Here are calculated work function and density of states near the Fermi level for 12 films with (110) faces. The calculations were done with LDA in VASP 6.6.1. I used structures that had already been relaxed with PBEsol.

```
crystal,crystal structure,film,work function (eV),DOS within 0.2 eV of the Fermi level (states/eV per atom)
HfW(110),CsCl type,7.0 Å,4.81,1.330
Fe2NiPt(110),Pmmm,4.2 Å,5.26,1.268
HfAlPd(110),half-Heusler,8.7 Å,4.16,1.071
TiNbRu2(110),Heusler,4.4 Å,4.58,0.903
Al2CoRu(110),P4/mmm,10.3 Å,5.06,0.858
AlCoAg(110),I4mm,12.2 Å,4.88,0.685
Nb4WO5(110),–,"10 Å, W at the surface",4.41,0.637
RuSi(110),CsCl type,8.2 Å,5.20,0.491
ZrC(110),rock salt,9.9 Å,3.60,0.347
NaInPtPb(110),F-43m,9.7 Å,3.28,0.330
MgAu(110),CsCl type,20.8 Å,4.36,0.301
AlIr(110),CsCl type,14.8 Å,5.26,0.270
```

I looked for a link between density of states near the Fermi level and work function here and did not find a clear one.